The table lists the minimum direct gap, ionisation energy and electron affinity of 6 films that contain potassium, calculated with WC in SIESTA 5.4.2.

```
crystal         crystal structure                   film  minimum direct gap (eV)  ionisation energy (eV)  electron affinity (eV)
K2HBrO(100)                P2_1/m                 19.0 Å                      3.7                     4.3                   0.597
RbKS(111)                       –  9 Å, K at the surface                      2.4                     2.9                   0.717
K4NaCl5(11-20)               R-3m                  8.8 Å                      4.8                     5.6                   0.818
KNa2Cl3(010)                 Immm                 11.8 Å                      5.2                     6.2                   0.969
K2IBr(110)                 P4/mmm                 14.8 Å                      3.6                     5.0                   1.442
KAuS(100)                    Cmcm                 12.5 Å                      2.0                     4.5                   2.462
```

In general, the minimum direct gap is larger where the ionisation energy is higher. K2IBr(110) and K2HBrO(100) run against this tendency. The ionisation energy is 5.0 eV for K2IBr(110) and 4.3 eV for K2HBrO(100), but the minimum direct gap of K2IBr(110), 3.6 eV, is smaller than that of K2HBrO(100), 3.7 eV. Among these crystals, the ionisation energy is highest for KNa2Cl3(010), at 6.2 eV, and lowest for RbKS(111), at 2.9 eV.